The table lists 10 point defects in crystals that contain silicon with their maximum shift of a host atom, outward shift of the neighbours and defect formation energy. All values were calculated with r2SCAN in VASP 6.6.1.

```
crystal    crystal structure                                                      defect  max. shift of a host atom (Å)  mean outward shift of neighbours (Å)  defect formation energy (eV)
Ge2SiN4                I-42d                                Ge vacancy, cell of 27 atoms                            0.1                                 0.062                          8.07
SiGe2SnO8                 P2         O vacancy (next to 2 Ge and 1 Sn), cell of 23 atoms                            0.2                                −0.052                          4.82
CeCu2Si2              I4/mmm                         Cu-on-Ce antisite, cell of 25 atoms                            0.1                                −0.015                          4.22
TiSiGe                  Fdd2                                Ti vacancy, cell of 35 atoms                            0.1                                −0.040                          3.71
NbSiC2                   R3m                                Si vacancy, cell of 27 atoms                            0.4                                 0.367                          3.25
CaSi2                   R-3m                                Ca vacancy, cell of 23 atoms                            0.1                                −0.021                          1.43
TiIrSi2               Pmc2_1  Si vacancy (next to 4 Ir, 2 Si and 3 Ti), cell of 31 atoms                            0.4                                −0.066                          0.28
Si3C                    P3m1                  Si vacancy (site 8 of 9), cell of 35 atoms                            2.1                                −0.043                          0.21
SiGe3                   P3m1           Si-on-Ge antisite (site 3 of 9), cell of 36 atoms                            0.0                                −0.041                         −0.10
Hf3Si3P8                  C2           Hf-on-Si antisite (6-fold site), cell of 28 atoms                            0.2                                 0.118                         −2.69
```

No clear pattern connects the maximum shift of a host atom with the defect formation energy in this table. The defect formation energy averages 4.12 eV over the 4 crystals that contain germanium. Over the other crystals it averages 1.12 eV. We treat the defects as neutral. Atoms are exchanged with the pure elements in the energies given.